## Change in volume per atom and distance to the site's neighbours of point defects in crystals that contain gallium from calculation

In the following table you will find 16 point defects in crystals that contain gallium together with their change in volume per atom and distance to the site's neighbours. All of these numbers were calculated with PBEsol in the unnamed plane-wave code.

```
crystal     crystal structure                                                               defect  change in volume (%)  mean distance to neighbours (Å)
AlGa                       Pm                                           Zn-doped, cell of 32 atoms                  -0.2                           2.8568
Ga4As3P                  Amm2  Si-doped, −1.5% biaxial strain in the (001) plane, cell of 32 atoms                   0.1                           2.3742
Al3Ga2InN6                 Cm                                           Pb-doped, cell of 48 atoms                   1.0                           2.2478
GaP               zinc blende                                                             12.5% Se                   2.9                           2.5265
AlGaIn2P4                  Pm                                                               25% Si                   2.4                           2.5170
GaFe3              Cu3Au type                                           Zn-doped, cell of 32 atoms                  -0.2                           2.5390
Al5GaAs3N3               P3m1                                                               20% Hg                   6.1                           2.2124
Ga2InN3                    Cm                                           Pb-doped, cell of 24 atoms                   2.0                           2.2276
Ga3B4P7                 I-4m2                                                             16.7% Ge                  -0.3                           2.3073
Al2Ga2As3P              P-4m2                                            C-doped, cell of 32 atoms                  -3.5                           2.0082
AlGa4InP6                  R3                                           Pb-doped, cell of 24 atoms                   3.6                           2.6576
GaIn3As4                  R3m                                           Te-doped, cell of 32 atoms                   2.3                           2.8081
Ca2Ga2O5                 Ima2                                           Zn-doped, cell of 36 atoms                   0.4                           2.0557
Ga4CdSb4Se                R3m                                            I-doped, cell of 40 atoms                   2.1                           2.9660
Mg2Ga3Ru                 R-3m                                           Zn-doped, cell of 24 atoms                  -0.4                           2.7955
AlGaAg2S4                 I-4                                           Co-doped, cell of 40 atoms                  -0.8                           2.2087
```

If I sort the crystals by distance to the site's neighbours, the changes in volume per atom show no clear pattern along the list. In distance to the site's neighbours, Pb-doped Al3Ga2InN6 and Al5GaAs3N3 with 20% Hg are nearly twins (2.2478 Å and 2.2124 Å). In change in volume per atom they are not, with 1.0 % for Pb-doped Al3Ga2InN6 and 6.1 % for Al5GaAs3N3 with 20% Hg. Of the crystals in the table, 3 contain nitrogen. Their mean distance to the site's neighbours is 2.2293 Å, while the others average 2.5093 Å.